Calculated Debye temperature, minimum optical phonon frequency, bulk modulus and density of crystals that contain niobium

For 10 crystals that contain niobium, the Debye temperature, minimum optical phonon frequency, bulk modulus and density were calculated with UPET at the PET-OMat-S level and are given in the table.

```
crystal	structure	elastic Debye temperature (K)	min. optical phonon at Γ (cm⁻¹)	bulk modulus (GPa)	density (g/cm³)
Ta2Nb3C5	P-6m2	463.24	50	270.94	9.95
Ti2NbAl3Co2	Pmm2	438.51	145	134.09	5.50
YHfNbAl	Pmm2	162.78	69	82.31	7.41
HfNbO4	P2_1	484.70	123	203.76	8.06
Hf3Nb2N5	R-3m	481.07	79	262.26	11.51
Hf3NbO8	P2/m	469.64	71	206.90	8.29
TiNbCr2N2	P4mm	682.57	154	258.43	6.90
NbVW2Si5	Cm	490.94	109	194.16	8.47
NbCo4W	F-43m	457.03	-57	226.85	11.50
RbNbN2	R-3m	490.79	-260	118.22	5.72
```

- Ta2Nb3C5 has the highest bulk modulus (270.94 GPa) and YHfNbAl the lowest (82.31 GPa).
- Crystals with a higher bulk modulus mostly also have a higher density.
- TiNbCr2N2 has a higher bulk modulus than NbVW2Si5 (258.43 GPa against 194.16 GPa), but its density is lower (6.90 g/cm³ against 8.47 g/cm³).
- Ti2NbAl3Co2 and YHfNbAl form another exception. Although Ti2NbAl3Co2 has a higher bulk modulus than YHfNbAl (134.09 GPa and 82.31 GPa), the density of Ti2NbAl3Co2 (5.50 g/cm³) is lower than that of YHfNbAl (7.41 g/cm³).
- Hf3Nb2N5 and TiNbCr2N2 differ little in bulk modulus (262.26 GPa against 258.43 GPa) but clearly in density (11.51 g/cm³ against 6.90 g/cm³).

In the table of phonon frequencies, a negative value denotes an imaginary frequency. An imaginary frequency indicates that the structure is not stable in this form.